Point defects in crystals that contain sulfur: density of states near the Fermi level and defect formation energy

The density of states near the Fermi level and defect formation energy of 10 point defects in crystals that contain sulfur were calculated with PBE in VASP 6.6.1 and are listed below.

| crystal | crystal structure | defect | DOS within 0.4 eV of the Fermi level (states/eV per atom) | defect formation energy (eV) |
|---|---|---|---|---|
| CuS | P6_3/mmc | S vacancy (4-fold site), cell of 35 atoms | 0.40 | 1.433 |
| CuS2 | Pa-3 | Cu vacancy, cell of 23 atoms | 0.50 | 0.601 |
| NbSF2 | P4/mmm | S vacancy, cell of 31 atoms | 0.58 | 2.568 |
| Ga3SbS4 | I4/mmm | S-on-Ga antisite (site 1 of 2), cell of 32 atoms | 0.36 | 1.224 |
| Ti4TeS3 | P-6m2 | C interstitial, cell of 33 atoms | 0.75 | 2.522 |
| Fe2S3 | R-3c | H interstitial, cell of 31 atoms | 0.66 | 0.715 |
| TaSn2Se3S3 | – | Se vacancy (site 1 of 3), sheet, cell of 26 atoms | 0.24 | 1.142 |
| Cu2SeS | P3m1 | Se vacancy (site 3 of 3), cell of 35 atoms | 0.35 | 2.113 |
| Li2CuS2 | P-4m2 | Cu vacancy, cell of 29 atoms | 0.57 | 1.662 |
| Cr2CuS4 | spinel | Cr vacancy, cell of 27 atoms | 0.48 | 3.683 |

Range of the density of states near the Fermi level: from 0.24 states/eV per atom for the Se vacancy in TaSn2Se3S3 to 0.75 states/eV per atom for the C interstitial in Ti4TeS3. No clear link between density of states near the Fermi level and defect formation energy is visible here. Defects: neutral. Reference for exchanged atoms: the pure elements.